### Distance to the site's neighbours, gap between filled and empty levels and substitution energy calculated for point defects in crystals that contain silicon

The table below lists the distance to the site's neighbours, gap between filled and empty levels and substitution energy of 6 point defects in crystals that contain silicon. All values were calculated with r2SCAN in VASP 6.6.1.

| crystal | crystal structure | defect | mean distance to neighbours (Å) | gap between filled and empty levels (eV) | substitution energy (eV) |
|---|---|---|---|---|---|
| Si | diamond | N-doped, cell of 54 atoms | 2.046 | 0.00 | 1.60 |
| Si3Sn | P-4m2 | Bi-doped, cell of 32 atoms | 2.674 | 0.00 | 1.23 |
| SiGe9 | I-4m2 | Al-doped, cell of 30 atoms | 2.456 | 0.00 | 0.36 |
| SiGe | Imm2 | Sn-doped, cell of 32 atoms | 2.537 | 0.59 | 0.51 |
| Sc2Si2O7 | Fd-3m | La-doped, cell of 44 atoms | 2.272 | 4.42 | 1.61 |
| MgSiN2 | R-3m | Zn-doped, cell of 28 atoms | 2.164 | 4.68 | 2.39 |

The gap between filled and empty levels and the substitution energy mostly move in the same direction. A crystal with a larger gap between filled and empty levels usually also has a higher substitution energy. Comparing Sn-doped SiGe with N-doped Si shows an exception. The gap between filled and empty levels of Sn-doped SiGe is larger (0.59 eV against 0.00 eV), while its substitution energy is lower (0.51 eV against 1.60 eV). For these defects, which are neutral, the energies are based on exchanging atoms with the pure elements.